This entry gives formation energy, Fermi velocity and mean nearest-neighbour distance for 9 crystals that contain platinum. The values come from HSE06 calculations in VASP 6.6.1. The mean atomic mass is not a calculated result. It follows from the formula.

```
crystal                formation energy (eV/atom)  mean atomic mass (u)  mean Fermi velocity (×10⁵ m/s)  mean nearest-neighbour distance (Å)
Pt2Si (antifluorite)                       -0.849                 139.4                           6.515                               2.4610
PdPtSi (half-Heusler)                      -0.818                 109.9                           7.898                               2.4580
PtRhSi (half-Heusler)                      -0.998                 108.7                          11.501                               2.4245
NbPt (CsCl type)                           -0.325                 144.0                           5.780                               2.7898
PtIrSi (half-Heusler)                      -0.836                 138.5                          13.058                               2.4346
Al2Pt (antifluorite)                       -1.014                  83.0                          12.100                               2.5561
TaPt (CsCl type)                           -0.344                 188.0                           5.498                               2.7911
CoPtSi (half-Heusler)                      -0.453                  94.0                          10.152                               2.3572
TiPt (CsCl type)                           -0.862                 121.5                           5.425                               2.7340
```

The Fermi velocity of PtIrSi is 13.058 ×10⁵ m/s, the highest here. The Fermi velocity of TiPt is 5.425 ×10⁵ m/s, the lowest here. There is a tendency here. Crystals with a larger mean nearest-neighbour distance usually have a lower Fermi velocity.

PtIrSi goes against this: its mean nearest-neighbour distance is larger than that of CoPtSi (2.4346 Å against 2.3572 Å), yet its Fermi velocity is higher (13.058 ×10⁵ m/s against 10.152 ×10⁵ m/s). A further case runs against the trend. Al2Pt has a larger mean nearest-neighbour distance than PdPtSi (2.5561 Å and 2.4580 Å). Even so, the Fermi velocity of Al2Pt is higher than that of PdPtSi (12.100 ×10⁵ m/s and 7.898 ×10⁵ m/s). Crystals that belong to the CsCl type number 3. On average their Fermi velocity is 5.568 ×10⁵ m/s. For the remaining crystals it is 10.204 ×10⁵ m/s.